## Crystals of three elements compared by Poisson's ratio, bulk modulus and Debye temperature

Below are 13 crystals of three elements with their Poisson's ratio, bulk modulus and Debye temperature, all computed with PET-OMAD-S using UPET 0.3.1.

```
crystal	Poisson's ratio	bulk modulus (GPa)	elastic Debye temperature (K)
Zr3NbC4 (Pm-3m)	0.2261	227	666
K2W3O9 (P-3m1)	0.2559	218	593
NbW3Si8 (P2/m)	0.1947	201	574
HfMo2Si6 (C222)	0.2234	176	561
Si10GeSn (Cm)	0.2680	80	453
LaRu4As12 (Im-3)	0.2391	123	396
TiAgIr2 (P4/mmm)	0.2858	242	381
GaInF6 (R-3)	0.0814	24	339
Zn2SeS (P-4m2)	0.3073	69	305
CuBSe2 (P3m1)	0.3740	86	267
GaIn4As5 (Imm2)	0.2921	54	241
ScPb3S4 (Pm-3m)	0.3237	63	221
Na2PtS2 (Immm)	0.3776	41	182
```

The bulk modulus ranges from 24 GPa for GaInF6 to 242 GPa for TiAgIr2. In this table, a higher bulk modulus usually comes with a higher Debye temperature. The tendency fails for TiAgIr2 compared with NbW3Si8. Its bulk modulus is higher (242 GPa against 201 GPa), but its Debye temperature is lower (381 K against 574 K).